Substitution energy and change in volume per atom calculated for point defects in crystals that contain chlorine

Listed below are 6 point defects in crystals that contain chlorine together with their substitution energy and change in volume per atom. These quantities were computed at the r2SCAN+D3(BJ) level, and VASP was used for all calculations.

```json
[
  {"crystal": "ZrCl4", "crystal structure": "P2/c", "defect": "Br-doped, cell of 30 atoms", "substitution energy (eV)": 0.40, "change in volume (%)": 1.0},
  {"crystal": "AlClO", "crystal structure": "Pmmn", "defect": "N-doped, cell of 24 atoms", "substitution energy (eV)": 5.55, "change in volume (%)": 0.9},
  {"crystal": "Bi2BrClO2", "crystal structure": "P4mm", "defect": "Pb-doped, cell of 24 atoms", "substitution energy (eV)": 1.23, "change in volume (%)": 0.5},
  {"crystal": "ZrCl3", "crystal structure": "P6_3/mcm", "defect": "S-doped, cell of 24 atoms", "substitution energy (eV)": 0.33, "change in volume (%)": 0.4},
  {"crystal": "BeCl2", "crystal structure": "Ibam", "defect": "O-doped, cell of 30 atoms", "substitution energy (eV)": 1.15, "change in volume (%)": -1.0},
  {"crystal": "MgZnCl4", "crystal structure": "P-4m2", "defect": "Li-doped, cell of 24 atoms", "substitution energy (eV)": 3.20, "change in volume (%)": -1.4}
]
```

For the crystals in the table, the substitution energy gives no clear indication of the change in volume per atom. The largest change in volume per atom in the table is found for Br-doped ZrCl4 (1.0 %), and the smallest for Li-doped MgZnCl4 (−1.4 %).

The energies reported for the defects, which are all neutral, correspond to the exchange of atoms with the pure elements.